## Crystals of space group R3 that contain oxygen: Young's modulus, lattice parameter a and elastic constant C33

The table below lists the Young's modulus, lattice parameter a and elastic constant C33 of 8 crystals of space group R3 that contain oxygen, all calculated with PET-MAD-S 1.6 in UPET.

```
crystal,Young's modulus (GPa),a (Å),C33 (GPa)
Li2NbVO6,127.21,5.034,217
MgCdGe2O6,210.28,5.044,254
Li2ZrWO6,190.16,5.153,238
NaLiTaVO6,120.49,5.204,218
Li2NbBiO6,203.74,5.208,236
MgCdSn2O6,174.29,5.385,197
GaIn2BiO6,162.59,5.507,194
MgCdPb2O6,141.77,5.570,167
```

If you sort by lattice parameter a, MgCdPb2O6 comes out on top with 5.570 Å and Li2NbVO6 at the bottom with 5.034 Å. Looking down the columns, crystals with a higher elastic constant C33 usually show a smaller lattice parameter a. For Li2ZrWO6 and Li2NbVO6, the elastic constant C33 is 238 GPa and 217 GPa, and the lattice parameter a is 5.153 Å and 5.034 Å. Here the crystal with the higher elastic constant C33 has the larger lattice parameter a, against the tendency. Among the 4 crystals that contain lithium, the mean lattice parameter a is 5.150 Å. The remaining crystals give 5.377 Å.